This table covers 8 crystals of the CsCl type. Their bulk moduli come from PBE calculations run in the unnamed code. The mean atomic mass is not a calculated result but follows from the formula.

```json
[
  {"crystal": "PdIn", "bulk modulus (GPa)": 109, "mean atomic mass (u)": 110.6},
  {"crystal": "RuAl", "bulk modulus (GPa)": 203, "mean atomic mass (u)": 64.0},
  {"crystal": "CoAl", "bulk modulus (GPa)": 180, "mean atomic mass (u)": 43.0},
  {"crystal": "AlPd", "bulk modulus (GPa)": 155, "mean atomic mass (u)": 66.7},
  {"crystal": "CuZn", "bulk modulus (GPa)": 115, "mean atomic mass (u)": 64.5},
  {"crystal": "TiCo", "bulk modulus (GPa)": 179, "mean atomic mass (u)": 53.4},
  {"crystal": "AuZn", "bulk modulus (GPa)": 117, "mean atomic mass (u)": 131.2},
  {"crystal": "RbAu", "bulk modulus (GPa)": 12, "mean atomic mass (u)": 141.2}
]
```

Of all entries, RuAl reaches the highest bulk modulus (203 GPa) and RbAu the lowest (12 GPa). As the mean atomic mass increases, the bulk modulus mostly decreases. Compare RuAl with CoAl: the mean atomic mass is 64.0 u against 43.0 u, while the bulk modulus is 203 GPa against 180 GPa, so RuAl has the higher bulk modulus despite the higher mean atomic mass. For RuAl, the mean atomic mass is 64.0 u and the bulk modulus 203 GPa. For CuZn, these are 64.5 u and 115 GPa, close in the first but not in the second.